# Ionisation energy and minimum direct gap of films that contain lithium

The following table gives calculated values of ionisation energy and minimum direct gap for 14 films that contain lithium. All calculations used r2SCAN and were run in the unnamed code.

```
crystal,crystal structure,film,ionisation energy (eV),minimum direct gap (eV)
LiCl(110),rock salt,19.7 Å,7.03,5.9
LiBr(001),rock salt,13.8 Å,6.93,5.8
Li2TiF6(001),P4_2/mnm,13.6 Å,8.80,5.2
NaLiCl2(11-20),R-3m,5.6 Å,6.49,5.1
CaLi2SiO4(100),I-42m,12.6 Å,7.13,4.4
Li2HIO(001),Pnma,13.0 Å,6.05,4.4
Li2MgZrO4(100),I-4m2,8.4 Å,5.52,4.4
LiGeBO4(100),I-4,9.0 Å,7.48,4.2
Li2ScInO4(100),I-4m2,8.5 Å,5.45,3.5
Li3SbO4(100),I4/mmm,8.3 Å,6.24,2.9
LiAgCl2(10-10),R-3m,6.4 Å,6.20,1.8
Li5NCl2(11-20),R-3m,3.6 Å,3.10,1.5
Li4HN(001),I4_1/a,9.8 Å,2.42,1.4
Li5Zn7Ag2P7(110),–,"14 Å, Ag at the surface",4.67,1.0
```

The ionisation energy and the minimum direct gap tend to rise together: where the ionisation energy is higher, the minimum direct gap is usually larger too. Compare LiGeBO4(100) and NaLiCl2(11-20): the ionisation energy is 7.48 eV for LiGeBO4(100) and 6.49 eV for NaLiCl2(11-20), so LiGeBO4(100) has the higher ionisation energy. Its minimum direct gap, however, is smaller: 4.2 eV against 5.1 eV.